# A table of elastic constant C44, elastic constant C12, lattice parameter a and Young's modulus for crystals with the cubic perovskite structure that contain oxygen

Here are the elastic constant C44, elastic constant C12, lattice parameter a and Young's modulus I calculated for 14 crystals with the cubic perovskite structure that contain oxygen, using PBE as implemented in the unnamed plane-wave code.

```
crystal  C44 (GPa)  C12 (GPa)  a (Å)  Young's modulus (GPa)
PbZrO3          64         88  4.186                    200
SnPbO3          77         89  4.123                    203
BaNbO3          78         98  4.121                    227
SrNbO3          60         92  4.062                    210
CaNbO3          37         91  4.021                    171
BaTiO3         119        103  4.019                    262
RuPbO3          59        120  3.990                    162
SrTiO3         110         99  3.936                    269
CaRuO3          48         94  3.920                    176
CaTiO3          96         98  3.882                    261
TiGeO3          76        118  3.880                    215
AlBiO3         135        127  3.794                    286
YFeO3           62        125  3.769                    188
AlInO3          95        135  3.717                    210
```

Of all the crystals in the table, PbZrO3 has the largest lattice parameter a, at 4.186 Å, while AlInO3 has the smallest, at 3.717 Å. The lattice parameter a and the elastic constant C12 broadly run against each other here, so that a larger lattice parameter a usually comes with a lower elastic constant C12.

Not every pair fits, though. BaTiO3 has a lattice parameter a of 4.019 Å and CaRuO3 one of 3.920 Å, so BaTiO3 is the one with the larger lattice parameter a, and still its elastic constant C12 of 103 GPa is higher than the 94 GPa of CaRuO3. I also found RuPbO3 and CaTiO3 running the other way. The lattice parameter a of RuPbO3 is larger than that of CaTiO3, 3.990 Å versus 3.882 Å, and yet the elastic constant C12 of RuPbO3 is higher, at 120 GPa versus 98 GPa. With each step down the group for the one element that changes, the lattice parameter a increases, as the series CaTiO3 3.882 Å, SrTiO3 3.936 Å, BaTiO3 4.019 Å shows.